Table of maximum zone-centre phonon frequency without LO shift and mean nearest-neighbour distance for crystals of space group Imma

For this report I calculated the maximum zone-centre phonon frequency without LO shift and mean nearest-neighbour distance of 10 crystals of space group Imma with PET-OMat-S, using UPET, and the results are collected in the table.

| crystal | max. phonon at Γ, no LO shift (cm⁻¹) | mean nearest-neighbour distance (Å) |
|---|---|---|
| SrTiMnSe4 | 233.2 | 2.61 |
| ScVW | 256.0 | 2.79 |
| PdWS4 | 355.3 | 2.41 |
| NbCoCu | 366.9 | 2.54 |
| TaCoCu | 375.1 | 2.53 |
| LiNbFeO4 | 653.7 | 2.03 |
| FePtB2 | 672.3 | 2.02 |
| SrSnO3 | 696.8 | 2.17 |
| BaHfCr2O7 | 782.4 | 2.01 |
| Zr2SiN4 | 821.3 | 2.01 |

There is a rough trend in the table. The crystals with a higher maximum zone-centre phonon frequency without LO shift usually have a smaller mean nearest-neighbour distance. For ScVW and SrTiMnSe4, the relation is reversed. The maximum zone-centre phonon frequency without LO shift of ScVW is higher (256.0 cm⁻¹ against 233.2 cm⁻¹), but its mean nearest-neighbour distance is larger (2.79 Å against 2.61 Å).